Calculations with rVV10 in the unnamed code have now been completed for 6 copper-doped crystals, and the table presents the resulting gap between filled and empty levels, change in volume per atom, distance to the site's neighbours and maximum atomic spin moment.

| crystal | crystal structure | defect | gap between filled and empty levels (eV) | change in volume (%) | mean distance to neighbours (Å) | max. spin moment of an atom (μB) |
|---|---|---|---|---|---|---|
| SnS2 | CdI2 type | Cu-doped, cell of 27 atoms | 0.00 | -3.153 | 2.48 | 0.21 |
| HgO | Pnma | Cu-doped, cell of 32 atoms | 0.43 | -2.622 | 1.91 | 0.52 |
| SnPb3O4 | I4mm | Cu-doped, cell of 32 atoms | 0.73 | -0.837 | 1.97 | 0.54 |
| SiSe2 | Ibam | Cu-doped, cell of 36 atoms | 0.10 | -1.451 | 2.38 | 0.17 |
| MnFeH4O4 | P2/m | Cu-doped, cell of 40 atoms | 0.00 | -0.938 | 2.23 | 4.18 |
| Sb2S3 | Pnma | Cu-doped, cell of 40 atoms | 0.04 | -0.966 | 2.45 | 0.48 |

Taking separately the 3 crystals that contain oxygen, one obtains a mean gap between filled and empty levels of 0.39 eV. The other crystals give a mean of 0.05 eV. On the whole, distance to the site's neighbours and gap between filled and empty levels move in opposite directions across the table, although individual crystals depart from this. This does not hold for Cu-doped Sb2S3 and Cu-doped MnFeH4O4. The distance to the site's neighbours is 2.45 Å for Cu-doped Sb2S3 and 2.23 Å for Cu-doped MnFeH4O4, while the gap between filled and empty levels is 0.04 eV and 0.00 eV, so the gap between filled and empty levels of Cu-doped Sb2S3 is larger.